## Table of mean nearest-neighbour distance and density, crystals of two elements

For 18 crystals of two elements I calculated mean nearest-neighbour distance and density with PBE+D3(BJ). The runs were done in VASP 6.6.1, and the results are in the table. The mean atomic mass is not a calculated result. It follows directly from the formula.

```
crystal            mean atomic mass (u)  mean nearest-neighbour distance (Å)  density (g/cm³)
BiSe (NiAs type)                    144                                3.052             8.93
CsI3 (I4/mmm)                       128                                3.534             5.04
AsI3 (P-31m)                        114                                2.866             5.16
WSe3 (P4/mbm)                       105                                2.310             5.21
InSe (C2/m)                          97                                2.689             6.21
ZnTe (rock salt)                     96                                2.837             7.01
Sb2Se3 (C2/m)                        96                                2.667             6.11
In4O3 (P2_1/m)                       72                                2.265             6.99
RuS2 (CdI2 type)                     55                                2.359             5.67
CuCl (P4_2/ncm)                      49                                2.150             3.91
MnS2 (P-1)                           40                                2.212             4.24
TiS2 (P6_3/mmc)                      37                                2.426             3.38
Al2S3 (P-3m1)                        30                                2.356             2.75
NaS2 (P6_3/mmc)                      29                                2.639             2.59
AlP (R-3m)                           29                                2.297             2.32
BeCl2 (CdI2 type)                    27                                2.248             2.56
SiO2 (P4_12_12)                      20                                1.625             2.39
SiO2 (I4/mcm)                        20                                1.673             2.60
```

In most cases, the crystal with the larger mean nearest-neighbour distance also has the higher mean atomic mass. Compare NaS2 with In4O3: mean nearest-neighbour distance 2.639 Å against 2.265 Å, so NaS2 has the larger mean nearest-neighbour distance. Its mean atomic mass, 29 u, is still lower than the 72 u of In4O3. Sb2Se3 and NaS2 have nearly the same mean nearest-neighbour distance (2.667 Å and 2.639 Å) but clearly different mean atomic mass (96 u and 29 u). Of all entries, CsI3 has the largest mean nearest-neighbour distance, at 3.534 Å. SiO2 (P4_12_12) has the smallest, at 1.625 Å.